Computed lattice parameter a and formation energy for crystals of space group P3m1 that contain selenium

We calculated the lattice parameter a and formation energy of 10 crystals of space group P3m1 that contain selenium with r2SCAN+D3(BJ) in VASP. The results are collected in the table. Calculations of this kind cannot tell whether each of these crystals can be prepared, and some of them exist only on paper.

```
crystal      a (Å)  formation energy (eV/atom)
SnSeS        3.737                       -0.51
TiWTe2Se2    3.504                       -0.62
ZrHfTi2Se8   3.663                       -1.42
Sn4Te3Se5    3.945                       -0.10
V2WSe4S2     3.262                       -0.86
NbW3Se6S2    3.302                       -0.77
Ga2Tl2TeSe3  4.000                       -0.36
Hf2TiSe5S    3.663                       -1.52
In5SbTe7Se2  4.186                       -0.38
Tl8TeSe4S3   4.138                       -0.22
```

The lattice parameter a and the formation energy tend to rise together: a larger lattice parameter a usually comes with a higher formation energy. In5SbTe7Se2 and Sn4Te3Se5 run against this tendency. The lattice parameter a is 4.186 Å for In5SbTe7Se2 and 3.945 Å for Sn4Te3Se5, but the formation energy of In5SbTe7Se2, -0.38 eV/atom, is lower than that of Sn4Te3Se5, -0.10 eV/atom. Among these crystals, the lattice parameter a is largest for In5SbTe7Se2, at 4.186 Å, and smallest for V2WSe4S2, at 3.262 Å.